**Elastic constant C11 and lattice parameter a for crystals of space group P-4m2 that contain antimony**

Calculated values of elastic constant C11 and lattice parameter a are reported here for 9 crystals of space group P-4m2 that contain antimony. They were obtained with UPET at the PET-OMat-S level.

| crystal | C11 (GPa) | a (Å) |
|---|---|---|
| LiHgSnSb2 | 24.48 | 4.9892 |
| LiAgSnSb2 | 59.85 | 4.7618 |
| TiAl2GaSb4 | 75.10 | 4.3879 |
| TiAl2GaSb2As2 | 91.00 | 4.2786 |
| Al3Sb2As | 100.95 | 4.2866 |
| Y2AgAuSb4 | 107.71 | 4.3891 |
| V2AgSb3 | 124.51 | 3.8109 |
| Ta2AgSb3 | 157.27 | 3.8834 |
| B2SbP | 259.26 | 3.4668 |

There is a general tendency for the lattice parameter a to decrease as the elastic constant C11 increases. Y2AgAuSb4 and TiAl2GaSb2As2 depart from this trend: Y2AgAuSb4 has the higher elastic constant C11 (107.71 GPa against 91.00 GPa), yet its lattice parameter a is larger (4.3891 Å against 4.2786 Å). B2SbP shows the highest elastic constant C11 of all entries, 259.26 GPa. At the other end of the range lies LiHgSnSb2, with 24.48 GPa.